### Calculated values of elastic constant C44, c-axis product of resistivity and mean free path, shear modulus and elastic constant C13 for crystals of space group P4/mmm that contain aluminium

The table reports elastic constant C44, c-axis product of resistivity and mean free path, shear modulus and elastic constant C13 for 9 crystals of space group P4/mmm that contain aluminium. These values were not measured but calculated, with PBEsol in Quantum ESPRESSO.

```
crystal  C44 (GPa)  c-axis product of resistivity and mean free path (×10⁻¹⁶ Ω m²)  shear modulus (GPa)  C13 (GPa)
Al2CoCu     126.60                                                            12.5                   71     137.86
Al2NiRh     123.44                                                            10.1                   85     162.50
NbAlRu2     108.11                                                            39.6                  119     154.83
Ti2AlCu     107.28                                                            21.5                   64     110.99
TiTaAl2     122.21                                                            10.4                   71      98.63
Al2NiCu     120.28                                                            10.1                   68     136.46
NbAlCo2     127.32                                                             8.3                  101     159.61
TiAl2Pt     112.55                                                            18.2                   63     135.44
TiAl2Co     132.46                                                            10.1                   91     114.91
```

Values of the c-axis product of resistivity and mean free path range from 8.3 ×10⁻¹⁶ Ω m² for NbAlCo2 to 39.6 ×10⁻¹⁶ Ω m² for NbAlRu2. Crystals with a higher elastic constant C44 tend to have a smaller c-axis product of resistivity and mean free path. An exception to this tendency is provided by Al2CoCu and Al2NiCu: Al2CoCu has the higher elastic constant C44 of the two (126.60 GPa against 120.28 GPa), yet its c-axis product of resistivity and mean free path (12.5 ×10⁻¹⁶ Ω m²) is larger than that of Al2NiCu (10.1 ×10⁻¹⁶ Ω m²).